The table lists the band gaps of 7 crystals of space group R3m that contain sulfur, calculated with PBE in CP2K. The mean atomic mass in the table is taken from the chemical formula, not from the calculations. The band gaps from PBE are, as a rule, underestimates of the measured values.

| crystal | band gap (eV) | mean atomic mass (u) |
|---|---|---|
| Zn7Se3S4 | 1.3 | 58.77 |
| Sn4SeS7 | 0.9 | 64.85 |
| In2CS | 0.0 | 68.43 |
| LiAlS2 | 1.5 | 24.51 |
| Zn3Cd2SeS4 | 0.7 | 62.82 |
| Rb4MoSe3S | 0.3 | 78.53 |
| CdHgSeS | 0.0 | 106.01 |

In most cases, a larger band gap goes with a lower mean atomic mass. The tendency does not hold for Sn4SeS7 and Zn3Cd2SeS4. Although Sn4SeS7 has the larger band gap, 0.9 eV compared with 0.7 eV, its mean atomic mass of 64.85 u is higher than the 62.82 u of Zn3Cd2SeS4.